Band gaps in a set of crystals of space group I-42d

The following table contains calculated values: the band gaps of 13 crystals of space group I-42d, obtained with GLLB-SC in GPAW. The geometries entering these calculations come from an earlier relaxation with PBEsol. The mean atomic mass follows from the formula and is therefore not a calculated result.

```
crystal  mean atomic mass (u)  band gap (eV)
InCuTe2                108.39          0.680
MgCdTe2                 97.98          2.921
InAlSb2                 96.33          1.299
MgCdSe2                 73.66          3.127
CdSiAs2                 72.58          1.320
MgGeAs2                 61.69          1.594
ZnSiAs2                 60.83          1.948
MgSiAs2                 50.56          2.163
MgCdS2                  50.21          4.135
ZnSiP2                  38.85          2.203
MgGeN2                  31.24          4.536
B2PN                    16.65          3.588
LiBO2                   12.44         12.096
```

On the whole, the crystals with the larger band gap are those with the lower mean atomic mass. Not every pair follows this pattern. For MgCdTe2 the band gap is 2.921 eV and for MgGeAs2 it is 1.594 eV, so MgCdTe2 has the larger band gap, yet the mean atomic mass of MgCdTe2, 97.98 u, is higher than the 61.69 u of MgGeAs2.

A further exception is found when MgCdSe2 is compared with ZnSiAs2: MgCdSe2 has the larger band gap (3.127 eV against 1.948 eV), yet its mean atomic mass is higher than that of ZnSiAs2 (73.66 u against 60.83 u). Of the crystals listed, LiBO2 has the largest band gap, 12.096 eV, and InCuTe2 the smallest, 0.680 eV. The band gap decreases at every step of the series MgCdS2 4.135 eV, MgCdSe2 3.127 eV, MgCdTe2 2.921 eV, in which one element is replaced by the next one down its group.